Below you will find 19 crystals that contain nickel with their density, volume per atom and formation energy, all of them computed with PBEsol in VASP.

```
crystal      structure  density (g/cm³)  volume per atom (Å³)  formation energy (eV/atom)
FeNiP            P-62m             7.63                 10.55                      −0.578
CaNiO2          P4/mmm             4.87                 11.14                      −1.937
MnFeNi5Pd       P4/mmm             9.35                 11.34                      −0.066
Fe2Co2NiPd        P3m1             9.47                 11.53                       0.097
Co2NiSiGe2        P3m1             8.36                 11.58                      −0.218
Ni3Si2           P-6m2             6.59                 11.70                      −0.527
Ni3Au             Imm2            12.71                 12.18                       0.149
Ni2SiGe         P2_1/m             7.26                 12.48                      −0.479
MnCoNi3Pt3        Pmmm            14.50                 12.53                      −0.144
Ni4Pt3IrSi8         Pm             9.62                 13.34                      −0.661
La4NiO8           Cmmm             7.08                 13.38                      −2.891
HfVNi2          P4/mmm            10.62                 13.56                      −0.196
Ni3IrSi8          Cmmm             6.03                 13.60                      −0.481
Ti7NiSi8            Cm             4.50                 14.28                      −0.715
NiAg2             Immm            10.48                 14.49                       0.207
In2Ni3Au          I4mm            10.69                 15.60                      −0.059
In4NiAg6Au          Cm            10.66                 17.67                      −0.052
Zr6NiGe2         P-62m             7.26                 19.09                      −0.617
Sc6NiTe2         P-62m             5.14                 20.93                      −0.729
```

There is a general tendency for the formation energy and the density to rise together, though not in every case. Ni2SiGe and Ni4Pt3IrSi8 go against this. The formation energy of Ni2SiGe is higher (−0.479 eV/atom against −0.661 eV/atom), but its density is lower than that of Ni4Pt3IrSi8 (7.26 g/cm³ against 9.62 g/cm³). NiAg2 has the highest formation energy in the table, 0.207 eV/atom, and La4NiO8 the lowest, −2.891 eV/atom.